Point defects in crystals that contain chromium compared by maximum shift of a host atom and maximum atomic spin moment

For 10 point defects in crystals that contain chromium we tabulate the maximum shift of a host atom and maximum atomic spin moment. These are computed results, obtained with PBEsol using VASP.

```
crystal  crystal structure                                      defect  max. shift of a host atom (Å)  max. spin moment of an atom (μB)
MnCr2O4             I4_1md         Mn-on-Cr antisite, cell of 28 atoms                            0.2                               4.2
Cr2CoO4             spinel         Cr-on-Co antisite, cell of 28 atoms                            0.0                               3.2
MgCr2O4           I4_1/amd            H interstitial, cell of 29 atoms                            0.4                               3.1
CrF3                  R-3c            H interstitial, cell of 33 atoms                            0.3                               3.0
CrCuS2                 R3m            S interstitial, cell of 29 atoms                            0.6                               2.8
CuCrO2                C2/m            O interstitial, cell of 33 atoms                            0.2                               2.7
MgVCrO4               Imma                Mg vacancy, cell of 27 atoms                            0.1                               2.7
TaCrO4                Cmmm                Ta vacancy, cell of 23 atoms                            0.3                               2.0
Li3CrO4             Pmn2_1  Li vacancy (site 2 of 2), cell of 31 atoms                            0.2                               0.7
Cr3Pt                Pm-3n                Pt vacancy, cell of 31 atoms                            0.2                               0.2
```

Knowing the maximum atomic spin moment of a crystal here tells us little about its maximum shift of a host atom. For the maximum atomic spin moment, the extremes are the Mn-on-Cr antisite in MnCr2O4 (4.2 μB) and the Pt vacancy in Cr3Pt (0.2 μB), the former being the largest and the latter the smallest.